We begin with a table of 9 crystals that contain iron and their net spin moments per atom. The values come from calculations with PW91, carried out in GPAW. Before these calculations, the structures had been relaxed with another method, LDA. The column with the mean atomic mass is not calculated. Its values follow from the formula of each crystal.

| crystal | net moment per atom (μB) | mean atomic mass (u) |
|---|---|---|
| FePt (CsCl type) | 1.66 | 125 |
| FePd (CsCl type) | 1.66 | 81 |
| FeCo (CsCl type) | 2.19 | 57 |
| Fe3Co2Ni (P4/mmm) | 2.01 | 57 |
| FeNi (CsCl type) | 1.68 | 57 |
| MnFe (CsCl type) | 1.47 | 55 |
| Fe4P (Pm-3m) | 1.55 | 51 |
| Fe4N (Pm-3m) | 1.42 | 47 |
| Fe4C (Pm-3m) | 1.52 | 47 |

There is a tendency in the table for the mean atomic mass to be higher where the net spin moment per atom is larger. The tendency is not without exceptions. Compare FeCo with FePt: the net spin moment per atom of FeCo, 2.19 μB, is larger than the 1.66 μB of FePt, and yet the mean atomic mass of FeCo, 57 u, is lower than that of FePt, 125 u.